# Table of maximum shift of a host atom, defect formation energy and outward shift of the neighbours for oxygen vacancies

Using UPET 0.3.1 with PET-OMat-S, I obtained maximum shift of a host atom, defect formation energy and outward shift of the neighbours for 10 oxygen vacancies. These are listed in the table.

| crystal | crystal structure | defect | max. shift of a host atom (Å) | defect formation energy (eV) | mean outward shift of neighbours (Å) |
|---|---|---|---|---|---|
| TiO2 | Pnnm | O vacancy, +1.5% biaxial strain in the (100) plane, cell of 47 atoms | 0.335 | -0.7 | 0.30 |
| MgO | P6_3/mmc | O vacancy, cell of 31 atoms | 0.042 | 1.2 | 0.01 |
| Hf6O | P-31c | O vacancy, cell of 41 atoms | 0.010 | 0.0 | -0.01 |
| ZnO | rock salt | O vacancy, cell of 31 atoms | 0.057 | 1.4 | -0.06 |
| Ta2O5 | Cmmm | O vacancy (site 3 of 3), cell of 27 atoms | 0.222 | 2.4 | -0.06 |
| Al2O3 | C2/m | O vacancy (site 2 of 3), cell of 29 atoms | 0.154 | 1.1 | -0.08 |
| IrO2 | P4_2/mnm | O vacancy, cell of 23 atoms | 0.209 | 2.2 | -0.13 |
| SiO2 | C2 | O vacancy (site 7 of 8), cell of 23 atoms | 0.371 | 1.3 | -0.21 |
| CdO | wurtzite | O vacancy, cell of 35 atoms | 0.279 | 0.5 | -0.21 |
| Cu2O | P4_2/nnm | O vacancy, +0.8% biaxial strain in the (001) plane, cell of 23 atoms | 0.320 | 0.9 | -0.32 |

The outward shift of the neighbours and the defect formation energy do not appear to be related in any clear way here. The largest value of defect formation energy in this set, 2.4 eV, is that of the O vacancy in Ta2O5. The smallest, -0.7 eV, is that of the O vacancy in TiO2. I treat the defects as neutral and give their energies for exchange of atoms with the pure elements.